The following table gathers calculated volume per atom and density for 9 crystals of space group Pmma. The calculations were performed in VASP at the PBE level. The mean atomic mass requires no calculation, being determined by the composition.

| crystal | volume per atom (Å³) | density (g/cm³) | mean atomic mass (u) |
|---|---|---|---|
| Ti2TeS | 22.56 | 4.7 | 63.85 |
| ScTa | 20.57 | 9.1 | 112.95 |
| Bi | 33.88 | 10.2 | 208.98 |
| MgNb2O4 | 11.25 | 5.8 | 39.16 |
| CaHf | 29.06 | 6.2 | 109.28 |
| MgCd | 21.61 | 5.3 | 68.36 |
| TiAl | 16.27 | 3.8 | 37.42 |
| BeTe | 19.52 | 5.8 | 68.31 |
| SmH3 | 9.86 | 6.5 | 38.35 |

Of the crystals in the table, Bi has the largest volume per atom, at 33.88 Å³, and SmH3 the smallest, at 9.86 Å³. Taken as a whole, the table shows the mean atomic mass increasing with the volume per atom, albeit not in every case. Compare Ti2TeS with ScTa. With 22.56 Å³ against 20.57 Å³, Ti2TeS has a larger volume per atom, yet its mean atomic mass of 63.85 u is lower than the 112.95 u of ScTa.